Films with (11-20) faces: work function and density of states near the Fermi level

The table lists 11 films with (11-20) faces with their work function and density of states near the Fermi level. All values come from LDA calculations run in SIESTA 5.4.2. The structures were relaxed beforehand. That was done with r2SCAN.

| crystal | crystal structure | film | work function (eV) | DOS within 0.2 eV of the Fermi level (states/eV per atom) |
|---|---|---|---|---|
| Ag(11-20) | R-3m | 7.1 Å | 4.472 | 0.3 |
| HfB2(11-20) | P6/mmm | 10.9 Å | 4.477 | 0.4 |
| CuAuSn2(11-20) | P312 | 11.0 Å | 4.423 | 0.4 |
| WSiC2(11-20) | R3m | 4.6 Å | 4.784 | 0.5 |
| Al6Cu3Ir(11-20) | P3m1 | 4.1 Å | 4.594 | 0.5 |
| NbSi2(11-20) | P6_422 | 4.0 Å | 4.393 | 0.6 |
| NbWCN(11-20) | P3m1 | 5.8 Å | 4.182 | 0.6 |
| TaNbCN(11-20) | P3m1 | 4.5 Å | 3.836 | 0.6 |
| Y4InAgHg2(11-20) | R-3m | 12.9 Å | 3.172 | 1.1 |
| AgRu(11-20) | R-3m | 8.1 Å | 4.456 | 1.4 |
| Sc3S2(11-20) | R-3m | 3.6 Å | 2.897 | 1.5 |

Sc3S2(11-20) has the highest density of states near the Fermi level here, 1.5 states/eV per atom. Ag(11-20) has the lowest, 0.3 states/eV per atom. The density of states near the Fermi level and the work function tend to go opposite ways. A higher density of states near the Fermi level usually comes with a smaller work function. There can be exceptions. WSiC2(11-20) and Ag(11-20) break the pattern. The density of states near the Fermi level of WSiC2(11-20) is higher: 0.5 states/eV per atom against 0.3 states/eV per atom. But its work function is larger: 4.784 eV against 4.472 eV.